Values of electron affinity, ionisation energy and minimum direct gap for 13 films that contain sulfur follow. They were calculated with PBE in SIESTA. The crystal structures had been relaxed with r2SCAN before these calculations.

| crystal | crystal structure | film | electron affinity (eV) | ionisation energy (eV) | minimum direct gap (eV) |
|---|---|---|---|---|---|
| KYS2(11-20) | R-3m | 4.1 Å | 1.86 | 5.0 | 3.1 |
| NaLuS2(11-20) | R-3m | 3.9 Å | 2.36 | 5.5 | 3.1 |
| Zn2SeS(11-20) | P3m1 | 7.8 Å | 3.12 | 5.9 | 2.8 |
| ZnHg2TeS2(100) | Imm2 | 4.3 Å | 3.47 | 5.5 | 2.0 |
| BaSnS2(010) | P2_1/c | 18.7 Å | 1.66 | 3.6 | 2.0 |
| Zn5TeSe2S2(100) | Imm2 | 6.0 Å | 3.24 | 5.1 | 1.8 |
| Cs2S3(100) | Cmc2_1 | 7.6 Å | 2.03 | 3.8 | 1.8 |
| ZnCdSeS(11-20) | R3m | 10.0 Å | 3.99 | 5.7 | 1.7 |
| Cd2HgSeS2(010) | Cm | 8.3 Å | 4.32 | 5.8 | 1.5 |
| BiS2(001) | C2/m | 13.2 Å | 3.76 | 5.0 | 1.4 |
| BaTeS2(100) | P-42_1m | 3.6 Å | 3.25 | 4.2 | 0.9 |
| InCuSeS(010) | Cc | 11.9 Å | 4.21 | 4.9 | 0.7 |
| CuSbS2(100) | Pnma | 6.0 Å | 4.75 | 5.0 | 0.3 |

The largest electron affinity belongs to CuSbS2(100), at 4.75 eV. The smallest electron affinity belongs to BaSnS2(010), at 1.66 eV. Where the minimum direct gap is larger, the electron affinity is mostly smaller. Compared with BaSnS2(010), NaLuS2(11-20) has the larger minimum direct gap (3.1 eV against 2.0 eV), yet its electron affinity of 2.36 eV is larger than the 1.66 eV of BaSnS2(010).